For 11 crystals of space group P4/m, the Poisson's ratio and lattice parameter c were computed with PET-OMat-S. The program used was UPET. The table summarises the results.

| crystal | Poisson's ratio | c (Å) |
|---|---|---|
| HfNb5B4 | 0.23 | 3.325 |
| Ta5NbB4 | 0.24 | 3.306 |
| LaLuB4C4 | 0.24 | 3.708 |
| Al5Rh4Ru | 0.25 | 3.005 |
| Hf5NbB4 | 0.27 | 3.461 |
| HfTi5Sn4 | 0.27 | 3.633 |
| Al5CoRh4 | 0.28 | 2.980 |
| Mg4CoNiIr10B4 | 0.32 | 2.911 |
| Al5PtRh4 | 0.32 | 3.169 |
| Fe5Co4Pd | 0.37 | 2.849 |
| Al5NiRh4 | 0.39 | 2.973 |

Of the crystals in the table, Al5NiRh4 has the highest Poisson's ratio, 0.39, and HfNb5B4 has the lowest, 0.23. When we compare Poisson's ratio and lattice parameter c, we find that they tend to move in opposite directions: a higher Poisson's ratio mostly goes with a smaller lattice parameter c.

The trend does not hold for HfTi5Sn4 and Ta5NbB4. Although the Poisson's ratio of HfTi5Sn4 is higher (0.27 compared with 0.24), its lattice parameter c of 3.633 Å is larger than the 3.306 Å of Ta5NbB4. Of the crystals in the table, 3 contain niobium. Their mean Poisson's ratio is 0.25, whereas the remaining crystals have a mean of 0.30.